# Comparison of point defects in crystals that contain titanium by maximum gap near the Fermi level and change in volume per atom

Runs with PBEsol in the unnamed code give the maximum gap near the Fermi level and change in volume per atom of 20 point defects in crystals that contain titanium shown below.

<table>
<tr><th>crystal</th><th>crystal structure</th><th>defect</th><th>max. gap near the Fermi level (eV)</th><th>change in volume (%)</th></tr>
<tr><td>Gd4TiSe4O4</td><td>C2/m</td><td>25% Cl</td><td>0.9</td><td>0.0</td></tr>
<tr><td>TiSi2Ge3N8</td><td>Pm</td><td>C-doped, cell of 42 atoms</td><td>1.0</td><td>0.9</td></tr>
<tr><td>TiSi3O8</td><td>P2/m</td><td>Nb-doped, cell of 48 atoms</td><td>1.1</td><td>0.9</td></tr>
<tr><td>Sr2HfTiO6</td><td>I4/m</td><td>Bi-doped, cell of 40 atoms</td><td>1.1</td><td>1.7</td></tr>
<tr><td>TiO2</td><td>I4_1/amd</td><td>Bi-doped, cell of 30 atoms</td><td>1.2</td><td>5.0</td></tr>
<tr><td>TiSiC2</td><td>R3m</td><td>In-doped, cell of 28 atoms</td><td>1.3</td><td>3.2</td></tr>
<tr><td>SrHfTiPbO6</td><td>Pmm2</td><td>Ni-doped, cell of 40 atoms</td><td>1.4</td><td>-3.9</td></tr>
<tr><td>ZrHfTi2O8</td><td>Cmm2</td><td>12.5% V</td><td>1.5</td><td>-0.4</td></tr>
<tr><td>Ti3PbO7</td><td>P2_1/m</td><td>Ag-doped, cell of 44 atoms</td><td>1.6</td><td>-0.7</td></tr>
<tr><td>La2Ti2O7</td><td>Cmc2_1</td><td>3.57% N</td><td>1.8</td><td>0.2</td></tr>
<tr><td>HfTiN2F2</td><td>Pm</td><td>H-doped, cell of 24 atoms</td><td>2.0</td><td>-0.4</td></tr>
<tr><td>SrTiO3</td><td>I4/mcm</td><td>Cl-doped, cell of 40 atoms</td><td>2.0</td><td>3.2</td></tr>
<tr><td>ZrTi2Pb3O9</td><td>Pm</td><td>Sr-doped, cell of 30 atoms</td><td>2.2</td><td>-1.0</td></tr>
<tr><td>ZrTiO4</td><td>P2/c</td><td>V-doped, cell of 36 atoms</td><td>2.2</td><td>-1.9</td></tr>
<tr><td>ZrHfTiGeO8</td><td>I-4</td><td>Bi-doped, cell of 48 atoms</td><td>2.3</td><td>1.8</td></tr>
<tr><td>SrTi2PbO6</td><td>Pmm2</td><td>Sn-doped, cell of 40 atoms</td><td>2.3</td><td>1.5</td></tr>
<tr><td>SrCaTi2O6</td><td>I-42m</td><td>Bi-doped, cell of 40 atoms</td><td>2.4</td><td>0.9</td></tr>
<tr><td>TiSi2O6</td><td>C222</td><td>16.7% N</td><td>2.7</td><td>2.4</td></tr>
<tr><td>BaTiO3</td><td>R3m</td><td>25% Si</td><td>2.8</td><td>3.0</td></tr>
<tr><td>ZrTi3O8</td><td>Pm</td><td>Ta-doped, cell of 24 atoms</td><td>3.1</td><td>3.1</td></tr>
</table>

Of all entries, Ni-doped SrHfTiPbO6 shows the smallest change in volume per atom, -3.9 %, and Bi-doped TiO2 the largest change in volume per atom, 5.0 %. No clear trend links change in volume per atom to maximum gap near the Fermi level in this table.